Listed below are 10 sheets that contain arsenic together with their energy above the bulk, band gap, mean nearest-neighbour distance and layer spacing. These values were obtained from r2SCAN+D3(BJ) calculations in VASP.

```
crystal        form  energy above the bulk (J/m²)  band gap (eV)  mean nearest-neighbour distance (Å)  layer spacing (Å)
WAsBr      3 layers                           0.8          0.000                                2.572              6.805
In2BiAs    2 layers                           0.6          0.000                                2.853              5.255
As2Te3     2 layers                           0.4          0.624                                2.702              7.281
B2AsN      2 layers                           0.3          1.829                                1.589              4.522
SbAsI6     2 layers                           0.2          2.255                                2.857              6.868
As2S3      2 layers                           0.3          2.371                                2.263              4.879
SbAsI3Cl3  2 layers                           0.1          2.817                                2.501              6.493
SbAsO4     2 layers                           0.5          3.942                                1.746              5.372
As2O3      3 layers                           0.2          4.041                                1.782              4.488
AsPO4      2 layers                           1.0          4.726                                1.575              4.131
```

From these data, no systematic connection between band gap and energy above the bulk can be identified. For the 3 crystals in the table that contain antimony, the mean energy above the bulk amounts to 0.3 J/m². The remaining crystals average 0.5 J/m². The highest energy above the bulk in the table belongs to AsPO4 (1.0 J/m²). The lowest belongs to SbAsI3Cl3 (0.1 J/m²).